Computed density of states near the Fermi level and work function of films with (001) faces

Below are the density of states near the Fermi level and work function of 13 films with (001) faces, all calculated with r2SCAN using GPAW. I took the structures from an earlier relaxation with PBEsol.

```
crystal          crystal structure                     film  DOS within 0.2 eV of the Fermi level (states/eV per atom)  work function (eV)
LiTiO2(001)                      –   8 Å, Ti at the surface                                                        0.2                 2.2
YS(001)                          –   11 Å, Y at the surface                                                        0.5                 2.2
ScS(001)                 rock salt                    7.7 Å                                                        0.4                 2.7
NbC(001)                         –   9 Å, Nb at the surface                                                        0.4                 3.5
TaNb2(001)                       –  10 Å, Ta at the surface                                                        0.8                 3.7
TiSiGe(001)                   C2/c                    4.3 Å                                                        0.7                 3.8
NbGe2(001)                  I4/mmm                    8.5 Å                                                        0.4                 4.2
Co(001)                          –  14 Å, Co at the surface                                                        0.6                 4.4
Si(001)                   I4_1/amd                   22.4 Å                                                        0.3                 4.4
Al2Cu3(001)                      –  10 Å, Al at the surface                                                        0.3                 4.5
AlPt(001)                    P2_13                    7.3 Å                                                        0.3                 4.6
NiPd2IrGe2(001)              P-4m2                    6.4 Å                                                        0.6                 4.7
CuSe2(001)                    Pa-3                    9.1 Å                                                        0.7                 5.2
```

Across the table, the work function and the density of states near the Fermi level vary without a clear pattern between them.